**Crystals of space group Fm-3m: Poisson's ratio, band gap and density**

The table below lists Poisson's ratio, band gap and density for 11 crystals of space group Fm-3m. All values are calculated, using PBEsol in SIESTA.

| crystal | Poisson's ratio | band gap (eV) | density (g/cm³) |
|---|---|---|---|
| K2MgZnF6 | 0.2598 | 5.8 | 3.566 |
| Cs2SnF6 | 0.3261 | 5.4 | 4.561 |
| Ba2TaAlO6 | 0.2390 | 3.6 | 7.631 |
| Ba2YBiO6 | 0.2489 | 1.7 | 6.949 |
| Mg6SiTe2C | 0.2569 | 0.7 | 3.426 |
| Li3Mg | 0.3391 | 0.0 | 0.937 |
| Li3Ag | 0.3864 | 0.0 | 3.388 |
| Ba2TaRuO6 | 0.2704 | 0.0 | 8.273 |
| LiPt7 | 0.3334 | 0.0 | 19.637 |
| CsRbSb2O6 | 0.1822 | 0.0 | 6.542 |
| Ca6SiGeO2 | 0.1703 | 0.0 | 3.032 |

Sorting by Poisson's ratio doesn't put the band gaps in any clear order. Li3Ag has the highest Poisson's ratio, at 0.3864. Ca6SiGeO2 has the lowest, at 0.1703.